The table lists the maximum zone-centre phonon frequency without LO shift and mean nearest-neighbour distance of 16 crystals that contain tin, all calculated with SevenNet-0 in SevenNet.

| crystal | max. phonon at Γ, no LO shift (cm⁻¹) | mean nearest-neighbour distance (Å) |
|---|---|---|
| Si2GeSnO8 (C2) | 1050 | 1.673 |
| K2SnPbF6 (P4/mmm) | 362 | 2.560 |
| MgZn2SnO4 (C2/m) | 459 | 2.137 |
| SrZnSn2O6 (P4/mmm) | 775 | 2.193 |
| Ru2SnPbO6 (P4/mmm) | 543 | 2.143 |
| Sn2Te2SeS (C2/m) | 226 | 2.751 |
| Ba4HfSn3O12 (Im-3m) | 714 | 2.268 |
| ZrSnPb2O6 (P4mm) | 727 | 2.171 |
| SrZrIn3Sn3 (P4mm) | 118 | 3.165 |
| Sn6O (P-31c) | 183 | 2.431 |
| GeSnCO (P3m1) | 515 | 2.124 |
| WSn2 (P6_422) | 180 | 2.841 |
| MnSnBi2O6 (Cm) | 585 | 2.074 |
| HfSi2SnS8 (Pmmm) | 437 | 2.390 |
| SnCO4 (C2/m) | 1078 | 1.525 |
| Hf2GeSnO8 (Cm) | 871 | 1.935 |

Of all entries, SnCO4 shows the highest maximum zone-centre phonon frequency without LO shift and SrZrIn3Sn3 the lowest maximum zone-centre phonon frequency without LO shift. As a rule, though not without exceptions, a higher maximum zone-centre phonon frequency without LO shift goes with a smaller mean nearest-neighbour distance in this table.

Compare SrZnSn2O6 with GeSnCO: a higher maximum zone-centre phonon frequency without LO shift for SrZnSn2O6 (775 cm⁻¹ against 515 cm⁻¹) comes with a larger mean nearest-neighbour distance (2.193 Å against 2.124 Å). The 11 crystals that contain oxygen have a mean maximum zone-centre phonon frequency without LO shift of 682 cm⁻¹, the others one of 265 cm⁻¹.